**Calculated distance to the site's neighbours, substitution energy and change in volume per atom for a set of point defects in crystals that contain tungsten**

For 6 point defects in crystals that contain tungsten, the distance to the site's neighbours, substitution energy and change in volume per atom given below were computed with MACE 0.3.16 at the MACE-MPA-0 level.

| crystal | crystal structure | defect | mean distance to neighbours (Å) | substitution energy (eV) | change in volume (%) |
|---|---|---|---|---|---|
| Hf2W2C3 | R-3m | N-doped, cell of 28 atoms | 2.25 | −0.9 | −0.20 |
| Ru6WMo | P-6m2 | Co-doped, cell of 24 atoms | 2.71 | 0.2 | −1.10 |
| WSi2 | P6_222 | P-doped, cell of 27 atoms | 2.62 | 0.4 | −0.14 |
| W2MoSi6 | C222 | Mn-doped, cell of 36 atoms | 2.56 | 0.6 | −0.86 |
| PtRhW6 | P4/mmm | Au-doped, cell of 32 atoms | 2.84 | 1.4 | 0.32 |
| W2C | Pbcn | Cl-doped, cell of 24 atoms | 2.38 | 4.6 | 2.68 |

Among the crystals considered, Cl-doped W2C has the highest substitution energy (4.6 eV), while N-doped Hf2W2C3 has the lowest (−0.9 eV). A higher substitution energy is, for the most part, accompanied by a larger change in volume per atom. This tendency is not without exceptions. Although Co-doped Ru6WMo has the higher substitution energy (0.2 eV against −0.9 eV for N-doped Hf2W2C3), its change in volume per atom of −1.10 % is smaller than that of N-doped Hf2W2C3, −0.20 %.